## Calculated values: minimum direct gap, surface energy and mean nearest-neighbour distance of films with (001) faces

Here are minimum direct gap, surface energy and mean nearest-neighbour distance of 13 films with (001) faces. Every number comes from a PBEsol calculation in the unnamed plane-wave code.

```
crystal	crystal structure	film	minimum direct gap (eV)	surface energy (J/m²)	mean nearest-neighbour distance (Å)
SnSe(001)	rock salt	8.9 Å	0.20	0.30	2.88
Cd2As3I(001)	C2/c	7.8 Å	0.47	0.52	2.59
Sr3SiO(001)	Pnma	7.0 Å	0.18	0.59	2.57
ZrS2(001)	P2_1/c	6.2 Å	1.21	0.64	2.42
CuPbAsO4(001)	P-1	15.0 Å	1.73	0.68	1.83
LaAs2(001)	P2_1/c	10.2 Å	0.35	1.02	2.66
TiO2(001)	I4_1/amd	9.6 Å	1.83	1.19	1.93
Ga2O3(001)	C2/m	16.9 Å	1.12	1.24	1.85
RuS2(001)	Pa-3	5.6 Å	0.87	1.38	2.21
GaInO3(001)	C2/m	17.7 Å	0.63	1.45	1.90
AlN(001)	rock salt	10.1 Å	3.41	1.55	2.01
LiAlO2(001)	P4_12_12	7.8 Å	3.79	1.70	1.76
HfO2(001)	Pbca	15.2 Å	3.67	1.73	2.05
```

The largest minimum direct gap in the table belongs to LiAlO2(001) (3.79 eV), the smallest to Sr3SiO(001) (0.18 eV). In most cases, the crystal with the larger minimum direct gap also has the higher surface energy. CuPbAsO4(001) and GaInO3(001) do not fit the tendency. The minimum direct gap of CuPbAsO4(001) is larger (1.73 eV against 0.63 eV), while its surface energy is lower (0.68 J/m² against 1.45 J/m²).